Table of densities of states near the Fermi level, calculated with RPBE in PySCF 2.15.1, covering 13 crystals of two elements. The crystal structures used here come from relaxations done with PBEsol. Mean atomic mass comes straight from the formula, not from the calculations.

```
crystal	mean atomic mass (u)	DOS within 0.2 eV of the Fermi level (states/eV per atom)
TaW3 (P4_2/mmc)	183.12	0.64
LaAl2 (cubic Laves)	64.29	0.63
FeO (rock salt)	35.92	0.61
ScAl2 (cubic Laves)	32.97	0.59
ZrO (rock salt)	53.61	0.48
W3Mo (P4_2/mmc)	161.87	0.41
AuSn (NiAs type)	157.84	0.32
Ag3Au (P6_3/mmc)	130.15	0.29
TiFe (CsCl type)	51.86	0.27
Cu3Sn (Pmmn)	77.34	0.26
SiSn (Pmma)	73.40	0.12
ZrC (wurtzite)	51.62	0.10
Ge5Sn3 (Pm)	89.91	0.05
```

Of all entries, TaW3 shows the highest density of states near the Fermi level (0.64 states/eV per atom) and Ge5Sn3 the lowest (0.05 states/eV per atom). In this table the mean atomic mass and the density of states near the Fermi level show no clear relation. Averaged over the 4 crystals that contain tin, the density of states near the Fermi level is 0.19 states/eV per atom. The remaining crystals average 0.45 states/eV per atom.